**Calculated surface energy and mean nearest-neighbour distance of films that contain titanium**

The following table gives surface energy and mean nearest-neighbour distance for each of 14 films that contain titanium, as calculated at the LDA level in the unnamed plane-wave code.

```
crystal           crystal structure    film  surface energy (J/m²)  mean nearest-neighbour distance (Å)
Cs2TiIBrCl4(100)               I4mm   3.7 Å                    0.2                                 2.62
TiVO4(100)                     Cmmm  12.8 Å                    0.7                                 1.82
TiNbO4(010)                    Cmmm   6.7 Å                    0.8                                 1.89
TiO2(100)                      C2/m  17.3 Å                    1.0                                 1.83
Ti2InAg(110)                   P4mm   9.3 Å                    1.5                                 2.67
TiS(10-10)                NiAs type  13.8 Å                    1.5                                 2.39
TiIrO4(100)                    Cmmm  12.7 Å                    1.7                                 1.90
TiAlO3(11-20)                   R3c   7.4 Å                    1.8                                 1.85
TiAg(100)                    P4/nmm   7.1 Å                    2.0                                 2.70
Ti2O3(0001)                    R-3c  11.5 Å                    2.1                                 1.92
HfTiTaN3(11-20)                P3m1   6.1 Å                    3.0                                 2.03
TiFe2(10-10)               P6_3/mmc   7.9 Å                    3.2                                 2.37
TiWC2(11-20)                   R-3m   9.1 Å                    3.5                                 2.08
TiTaNbC3(11-20)                P3m1   9.3 Å                    3.9                                 2.11
```

Comparing the mean nearest-neighbour distance with the surface energy across the table reveals no consistent pattern. The mean nearest-neighbour distance ranges from 1.82 Å for TiVO4(100) to 2.70 Å for TiAg(100). The mean nearest-neighbour distance is almost equal for TiS(10-10) (2.39 Å) and TiFe2(10-10) (2.37 Å), whereas the surface energy is 1.5 J/m² for the former and 3.2 J/m² for the latter.